Here we collect 7 crystals that contain tin and list their mean nearest-neighbour distance, Poisson's ratio and Fermi velocity. All values were calculated with PBE+D3(BJ), using CP2K.

| crystal | structure | mean nearest-neighbour distance (Å) | Poisson's ratio | mean Fermi velocity (×10⁵ m/s) |
|---|---|---|---|---|
| MgCuSn | half-Heusler | 2.687 | 0.2385 | 10.658 |
| LiMgSn | half-Heusler | 2.760 | 0.2585 | 9.228 |
| SnP | rock salt | 2.777 | 0.2645 | 14.076 |
| CdSnAs2 | R-3m | 2.836 | 0.3131 | 7.614 |
| MgAuSn | half-Heusler | 2.797 | 0.3582 | 10.583 |
| AuSn | NiAs type | 2.839 | 0.3795 | 11.368 |
| InSn | NiAs type | 3.088 | 0.4133 | 10.265 |

- You will see that mean nearest-neighbour distance and Poisson's ratio tend to rise together: where the mean nearest-neighbour distance is larger, the Poisson's ratio is mostly higher as well.
- CdSnAs2 and MgAuSn run against this: CdSnAs2 has the larger mean nearest-neighbour distance (2.836 Å against 2.797 Å), yet its Poisson's ratio is lower (0.3131 against 0.3582).
- Averaged over the 3 crystals that contain magnesium, the Poisson's ratio is 0.2851, compared with 0.3426 for the remaining ones.